**Formation energy and volume per atom of crystals that contain germanium, calculated values**

Using PBEsol in GPAW, we calculated the formation energy and volume per atom of 8 crystals that contain germanium, which the table below summarizes. The column of mean atomic mass is determined by the formula, not by the calculations.

| crystal | structure | formation energy (eV/atom) | volume per atom (Å³) | mean atomic mass (u) |
|---|---|---|---|---|
| Ti2GeO | Cmmm | −1.32 | 14.05 | 46.09 |
| SiGeSnPbO8 | Pmmm | −1.59 | 10.95 | 46.22 |
| Ti4Co7Ge6 | Im-3m | −0.59 | 12.76 | 61.16 |
| Si2GeSn | P3m1 | 0.13 | 24.06 | 61.88 |
| Ge2SnC | R3m | 0.48 | 19.28 | 69.00 |
| TaWSi3Ge | P4mm | −0.38 | 14.29 | 86.95 |
| TaWSi2Ge2 | Cm | −0.31 | 14.66 | 94.37 |
| PdWGe | P-62m | 0.05 | 14.91 | 120.96 |

Where the formation energy is higher, the volume per atom is usually larger too. The trend does not hold for Ti4Co7Ge6 and Ti2GeO. Although the formation energy of Ti4Co7Ge6 is higher (−0.59 eV/atom compared with −1.32 eV/atom), its volume per atom is smaller, at 12.76 Å³ against 14.05 Å³.

Values of the volume per atom lie between 10.95 Å³, for SiGeSnPbO8, and 24.06 Å³, for Si2GeSn. Averaged over the 3 crystals that contain tin, the volume per atom is 18.10 Å³, against 14.13 Å³ for the other crystals.